## Nitrogen vacancies in crystals that contain nitrogen: outward shift of the neighbours and maximum shift of a host atom

This entry collects 7 nitrogen vacancies in crystals that contain nitrogen. For each one I list the outward shift of the neighbours and maximum shift of a host atom, calculated in VASP at the rev-vdW-DF2 level.

```
crystal   crystal structure                                      defect  mean outward shift of neighbours (Å)  max. shift of a host atom (Å)
ReNCl4                   I4                 N vacancy, cell of 23 atoms                                  0.50                          0.503
BSbN2                  P3m1   N vacancy (site 4 of 4), cell of 31 atoms                                  0.22                          0.258
AlB3N4                   Pm   N vacancy (site 3 of 4), cell of 31 atoms                                  0.14                          0.690
ScB7N8                   Cm   N vacancy (site 4 of 8), cell of 47 atoms                                  0.03                          0.918
Al2GaBN4                 Pm  N vacancy (next to 4 Al), cell of 31 atoms                                 -0.01                          0.100
BN                     Fmm2                 N vacancy, cell of 23 atoms                                 -0.09                          0.113
AgNO2                  Imm2                 N vacancy, cell of 31 atoms                                 -0.58                          0.975
```

The N vacancy in ReNCl4 has the largest outward shift of the neighbours in the table (0.50 Å), and the N vacancy in AgNO2 has the smallest outward shift of the neighbours (-0.58 Å). There is no clear trend linking the maximum shift of a host atom to the outward shift of the neighbours across these rows.